Below are Fermi velocity and maximum atomic spin moment of 7 crystals that contain sulfur. They come from r2SCAN calculations run in VASP 6.6.1. These calculations start from structures already relaxed with PBE. The mean atomic mass is not a result of the calculations. It follows from the formula.

\begin{tabular}{lrrrr}
\hline
crystal & structure & mean atomic mass (u) & mean Fermi velocity (×10⁵ m/s) & max. spin moment of an atom (μB) \\
\hline
FeS & zinc blende & 43.95 & 4.7 & 1.0 \\
Mn2TeS & R-3m & 67.38 & 4.6 & 4.3 \\
CdNiS2 & R3m & 58.81 & 3.2 & 1.3 \\
FeAgSO & R3m & 52.94 & 2.6 & 3.4 \\
EuTlSeS & R3m & 116.84 & 1.8 & 6.2 \\
Eu2TeS & P4/mmm & 115.90 & 1.3 & 6.5 \\
ErS & rock salt & 99.66 & 0.7 & 2.4 \\
\hline
\end{tabular}

As a tendency, a larger maximum atomic spin moment goes with a higher mean atomic mass. One exception involves Mn2TeS and ErS. Of the two, Mn2TeS has the larger maximum atomic spin moment, 4.3 μB to 2.4 μB. Its mean atomic mass, at 67.38 u, is lower than the 99.66 u of ErS. Of all entries, Eu2TeS has the largest maximum atomic spin moment (6.5 μB). FeS has the smallest (1.0 μB).